# Calculated linear thermal expansion coefficient at 300 K, Poisson's ratio and Young's modulus of crystals that contain aluminium

This table covers 13 crystals that contain aluminium. For each crystal it gives the linear thermal expansion coefficient at 300 K, Poisson's ratio and Young's modulus. The values come from calculations with PET-OMAD-S, run in UPET 0.3.1.

\begin{tabular}{lrrr}
\hline
crystal & linear thermal expansion at 300 K (×10⁻⁶/K) & Poisson's ratio & Young's modulus (GPa) \\
\hline
AlRu2W (Heusler) & 8 & 0.39 & 164.6 \\
LiAlTe2 (I-42d) & 13 & 0.33 & 29.4 \\
Al3Pt (Pm-3n) & 19 & 0.31 & 142.5 \\
Ti4Al3Cu (I4/mmm) & 13 & 0.30 & 140.9 \\
AlRu (CsCl type) & 8 & 0.29 & 255.6 \\
Al2BAsP2 (I-4m2) & 4 & 0.28 & 124.2 \\
AlInO3 (R3c) & 5 & 0.27 & 241.1 \\
AlInCdSe4 (I-4) & 10 & 0.27 & 44.5 \\
Al3NiRu2 (P-3m1) & 9 & 0.26 & 278.1 \\
ZrAl3 (Cu3Au type) & 14 & 0.25 & 145.0 \\
AlB2N3 (Cmc2\_1) & 2 & 0.22 & 490.0 \\
AlB5N6 (P31m) & 2 & 0.18 & 631.3 \\
Ti2AlB6 (R-3m) & 7 & 0.15 & 472.8 \\
\hline
\end{tabular}

Crystals with a higher Young's modulus mostly have a lower Poisson's ratio. AlRu2W and AlInCdSe4 go against this tendency. The Young's modulus of AlRu2W is higher, at 164.6 GPa against 44.5 GPa. Yet its Poisson's ratio is higher, at 0.39 against 0.27.